Density of states near the Fermi level and change in volume per atom of point defects in crystals that contain tungsten

The following values of the density of states near the Fermi level and change in volume per atom refer to 7 point defects in crystals that contain tungsten and were obtained from r2SCAN calculations performed with VASP.

| crystal | crystal structure | defect | DOS within 0.4 eV of the Fermi level (states/eV per atom) | change in volume (%) |
|---|---|---|---|---|
| ZrWN2 | P-6 | 16.7% Ti | 0.2 | −1.8 |
| Ta2WMoSi8 | Cmm2 | 16.7% Nb | 0.2 | 0.0 |
| WMo2C3 | P-6m2 | Nb-doped, cell of 24 atoms | 0.2 | 0.8 |
| WN | WC type | 12.5% B | 0.4 | 1.0 |
| WB2 | P6_3/mmc | 4.17% O | 0.3 | 1.6 |
| Al5W3 | Pmmm | 10% Cd | 0.5 | 3.2 |
| WMo2 | C2/m | 25% Pb | 0.6 | 6.7 |

At the upper end of the change in volume per atom values stands WMo2 with 25% Pb, with 6.7 %. At the lower end stands ZrWN2 with 16.7% Ti, with −1.8 %. Taken as a whole, the data suggest that a larger change in volume per atom is usually accompanied by a higher density of states near the Fermi level. One departure from this pattern concerns WB2 with 4.17% O and WN with 12.5% B. The change in volume per atom of WB2 with 4.17% O is larger (1.6 % against 1.0 %), while its density of states near the Fermi level is lower (0.3 states/eV per atom against 0.4 states/eV per atom).